# Computed mean nearest-neighbour distance and Poisson's ratio of crystals that contain indium

Let's start with the table. It holds the mean nearest-neighbour distance and Poisson's ratio of 10 crystals that contain indium, all computed with PET-OMAD-S+D3(BJ) in UPET.

| crystal | mean nearest-neighbour distance (Å) | Poisson's ratio |
|---|---|---|
| Al4GaInN6 (Cm) | 1.90 | 0.2856 |
| ScAl4InN6 (Cm) | 1.91 | 0.3017 |
| Sc2AlInN4 (P3m1) | 2.01 | 0.3707 |
| ScIn2N3 (Cmc2_1) | 2.10 | 0.3660 |
| Sc2Al3InN6 (P-3m1) | 2.10 | 0.2243 |
| Y2Al5InN8 (R-3m) | 2.12 | 0.2223 |
| In2Cu2SeS3 (C2) | 2.32 | 0.3731 |
| Al5Ga3In4As6P6 (P1) | 2.41 | 0.3009 |
| AlIn3P4 (Pmm2) | 2.43 | 0.3106 |
| In4As3P (Amm2) | 2.57 | 0.3130 |

If you look for a relation between the Poisson's ratio and the mean nearest-neighbour distance here, you won't find a clear one. The Poisson's ratio is highest for In2Cu2SeS3 (0.3731) and lowest for Y2Al5InN8 (0.2223). Take ScAl4InN6 and Al5Ga3In4As6P6, with Poisson's ratio values of 0.3017 and 0.3009. Those are nearly the same, but the mean nearest-neighbour distance comes out as 1.91 Å for ScAl4InN6 and 2.41 Å for Al5Ga3In4As6P6. Averaged over the 7 crystals that contain aluminium, the Poisson's ratio is 0.2880. Over the remaining crystals it is 0.3507.